C-axis product of resistivity and mean free path and mean nearest-neighbour distance of crystals that contain indium

This table covers 21 crystals that contain indium. It gives their c-axis product of resistivity and mean free path and mean nearest-neighbour distance, calculated with r2SCAN. The program was the unnamed code.

```
crystal            c-axis product of resistivity and mean free path (×10⁻¹⁶ Ω m²)  mean nearest-neighbour distance (Å)
InAuSn2 (P4/mmm)                                                             9.05                                3.202
GaInAg2 (P4/mmm)                                                             9.13                                2.958
InAg (WC type)                                                              11.86                                2.953
TiIn2 (I4/mmm)                                                              25.65                                2.953
InAg3 (I4/mmm)                                                               8.82                                2.952
InAg2Au (P3m1)                                                              12.79                                2.906
InCuAg2 (I-4m2)                                                              8.51                                2.862
InCuAg2 (I4/mmm)                                                             9.04                                2.852
In2Au2Sn (P-3m1)                                                            10.61                                2.821
InAgAu2Sb (P3m1)                                                            14.64                                2.814
In4AuPd (P4/mmm)                                                            11.20                                2.785
In2Ir (I4/mcm)                                                              14.01                                2.781
InPd (WC type)                                                               9.12                                2.771
InAuPdSn (P3m1)                                                             12.24                                2.753
In3NiAg (P3m1)                                                              21.88                                2.702
InNi2Au (P4/mmm)                                                            17.30                                2.688
In4NiCu (P4/mmm)                                                            10.81                                2.678
In2Ni (P4/mmm)                                                               8.82                                2.669
In2Co (P4/mmm)                                                              18.84                                2.657
In2Ni3Ag (P6/mmm)                                                            6.93                                2.600
In2Ni3Pd (P-6m2)                                                            15.57                                2.544
```

No consistent relation between the c-axis product of resistivity and mean free path and the mean nearest-neighbour distance appears in this set.